Calculated values of work function and density of states near the Fermi level for films with (110) faces

The work function and density of states near the Fermi level shown in the table for 16 films with (110) faces are not measured but computed, using PBEsol as implemented in VASP. Before these calculations, the crystal structures had been relaxed with a different method, namely PBE.

```
crystal        crystal structure                     film  work function (eV)  DOS within 0.2 eV of the Fermi level (states/eV per atom)
TaVC2(110)                P4/mmm                    4.4 Å               3.697                                                        0.5
NiSi2(110)              fluorite                    5.8 Å               5.038                                                        0.5
Ta(110)                      bcc                   14.1 Å               4.831                                                        1.3
Mo(110)                      bcc                   15.7 Å               4.637                                                        0.8
Fe3Si(110)                 Fm-3m                    5.9 Å               4.861                                                        1.0
ScZnAlPd(110)              F-43m                   11.3 Å               4.055                                                        0.5
CoNiMo2(110)                Pmmm                    8.6 Å               5.015                                                        1.0
LiInO(110)                P4/mmm                   10.7 Å               4.168                                                        0.2
FeRh(110)              CsCl type                   10.6 Å               4.890                                                        0.9
LiInCdNi(110)              F-43m                    9.0 Å               4.176                                                        0.4
TiC(110)               rock salt                   15.3 Å               3.992                                                        0.3
MgCd(110)                   Pmma                    6.9 Å               3.919                                                        0.4
V3Al2Fe5(110)                  –  10 Å, Al at the surface               4.785                                                        0.6
TiSi(110)              rock salt                    9.0 Å               4.535                                                        0.7
Fe(110)                        –  10 Å, Fe at the surface               4.893                                                        1.2
VAl(110)                  P4/mmm                   15.1 Å               4.356                                                        0.8
```

If we order the crystals by density of states near the Fermi level, we see that those with a higher density of states near the Fermi level mostly also have a larger work function, though not in every case. A counterexample is provided by Ta(110), whose density of states near the Fermi level of 1.3 states/eV per atom is higher than the 0.5 states/eV per atom of NiSi2(110), while its work function (4.831 eV) is nevertheless smaller than the 5.038 eV of NiSi2(110).